Here is what I got for 11 crystals that contain scandium. The table lists their mean nearest-neighbour distance, bulk modulus and elastic constant C44, all calculated with r2SCAN+rVV10 in VASP.

\begin{tabular}{lrrrr}
\hline
crystal & structure & mean nearest-neighbour distance (Å) & bulk modulus (GPa) & C44 (GPa) \\
\hline
ScIn3 & Cu3Au type & 3.17 & 67.3 & 25.5 \\
ScTe & NiAs type & 2.94 & 69.4 & 65.5 \\
Sc3PbB & Pm-3m & 2.53 & 85.2 & 65.1 \\
ScGa3 & Cu3Au type & 2.87 & 86.1 & 42.0 \\
ScSe & NiAs type & 2.74 & 89.6 & 77.8 \\
ScS & NiAs type & 2.62 & 107.6 & 90.3 \\
BaScO2F & P4/mmm & 2.25 & 133.5 & 66.0 \\
ScPd3 & Cu3Au type & 2.80 & 167.3 & 93.5 \\
ScN & rock salt & 2.25 & 217.0 & 179.2 \\
ScPt3 & Cu3Au type & 2.81 & 227.4 & 128.7 \\
ScGaN2 & R-3m & 2.17 & 228.5 & 95.9 \\
\hline
\end{tabular}

In general, the bulk modulus and the elastic constant C44 go up together here. Where the bulk modulus is higher, the elastic constant C44 tends to be higher too. It doesn't hold for every pair. For ScGa3 I get a bulk modulus of 86.1 GPa and an elastic constant C44 of 42.0 GPa, for ScTe a bulk modulus of 69.4 GPa and an elastic constant C44 of 65.5 GPa, so ScGa3 has the higher bulk modulus but its elastic constant C44 is lower. If you follow one element down its group, ScS 107.6 GPa, ScSe 89.6 GPa, ScTe 69.4 GPa, the bulk modulus goes down at each step.